A look at formation energy, shear modulus, elastic constant C12 and elastic constant C33 in crystals of space group I4_1/amd that contain oxygen

Here are 8 crystals of space group I4_1/amd that contain oxygen, with their formation energy, shear modulus, elastic constant C12 and elastic constant C33 as calculated with SevenNet-l3i5 using SevenNet.

| crystal | formation energy (eV/atom) | shear modulus (GPa) | C12 (GPa) | C33 (GPa) |
|---|---|---|---|---|
| Cu2SiO4 | −1.399 | 41.34 | 136.1 | 41 |
| ZnCuO2 | −0.839 | 39.52 | 146.5 | 173 |
| CeSnO4 | −2.341 | 30.93 | 68.0 | 249 |
| CeNO4 | −1.365 | 27.68 | 6.2 | 260 |
| YAsO4 | −2.365 | 52.24 | 40.0 | 296 |
| YPO4 | −3.025 | 57.31 | 31.1 | 340 |
| HfGeO4 | −2.597 | 87.78 | 77.9 | 434 |
| BSbO4 | −1.639 | 115.61 | −6.4 | 575 |

Looking at elastic constant C12 alone, ZnCuO2 leads with 146.5 GPa, and BSbO4 trails with −6.4 GPa. By and large, the higher the elastic constant C12, the lower the elastic constant C33. HfGeO4 and CeNO4 go against this tendency. HfGeO4 has the higher elastic constant C12 (77.9 GPa against 6.2 GPa), yet its elastic constant C33 is higher than that of CeNO4: 434 GPa compared with 260 GPa.